Young's modulus, bulk modulus and formation energy: results for crystals that contain nitrogen

The table below lists Young's modulus, bulk modulus and formation energy for 17 crystals that contain nitrogen, calculated with MACE-MPA-0 in MACE.

```
crystal	structure	Young's modulus (GPa)	bulk modulus (GPa)	formation energy (eV/atom)
Hf3WMo2C3N3	P31m	245	240.3	-0.56
PaN	rock salt	220	215.7	-1.72
Zr3V2N5	Immm	281	222.7	-1.39
NbMoN2	Imm2	409	383.3	-0.70
Ti3N2	R-3m	200	199.9	-1.51
Zr2Hf4C5N	C2	488	285.4	-1.15
ZrHf3N4	Pmmm	331	271.6	-1.80
AlGa2N3	I-4m2	250	161.0	-0.83
Zr2TiN3	P-3m1	335	256.5	-1.71
Hf3Ge3N8	P-6	67	99.2	-0.77
Al4PN3	P-43m	184	152.6	-0.98
HfW2MoN4	P-3m1	424	354.6	-0.50
ZrHf2WN4	P3m1	326	247.1	-1.35
YInN2	P4/mmm	228	148.3	-0.71
Ge2SnN4	I-42d	174	163.9	0.05
Zn3N2	I4/mmm	90	133.6	0.23
ScN	zinc blende	111	141.8	-1.66
```

Of all entries, Zn3N2 shows the highest formation energy and ZrHf3N4 the lowest: 0.23 eV/atom against -1.80 eV/atom. Across these crystals, formation energy and Young's modulus vary without a clear connection.

With almost equal formation energy (-0.70 eV/atom, -0.71 eV/atom), NbMoN2 and YInN2 still differ in Young's modulus, at 409 GPa and 228 GPa. Of the crystals, 5 contain zirconium. Their formation energy averages -1.48 eV/atom, against -0.80 eV/atom for the remainder.